Computed elastic constant C33 and elastic constant C12 for a set of crystals of two elements

This table collects the calculated elastic constant C33 and elastic constant C12 of 14 crystals of two elements. Quantum ESPRESSO serves for all calculations, which use PBE.

| crystal | structure | C33 (GPa) | C12 (GPa) |
|---|---|---|---|
| InN | wurtzite | 205 | 89.72 |
| BeSe | wurtzite | 174 | 43.87 |
| LiI | wurtzite | 23 | 11.82 |
| VN | WC type | 896 | 187.82 |
| BeS | wurtzite | 214 | 53.43 |
| AlP | wurtzite | 169 | 55.79 |
| Lu2O3 | P-3m1 | 194 | 148.84 |
| AlCl3 | R-3c | 98 | 5.81 |
| InP | wurtzite | 120 | 42.49 |
| SiC | P-6m2 | 515 | 82.71 |
| SrC2 | I4/mmm | 176 | 26.31 |
| BeO | wurtzite | 465 | 118.07 |
| SiO2 | I4_1/amd | 344 | 107.27 |
| MgB2 | P6/mmm | 257 | 52.49 |

The elastic constant C12 and the elastic constant C33 follow a common trend: where the elastic constant C12 is higher, the elastic constant C33 is usually higher too. Compared with SiC, Lu2O3 has a higher elastic constant C12 (148.84 GPa against 82.71 GPa), yet a lower elastic constant C33 (194 GPa against 515 GPa), contrary to the trend. The highest elastic constant C33 belongs to VN (896 GPa) and the lowest elastic constant C33 to LiI (23 GPa).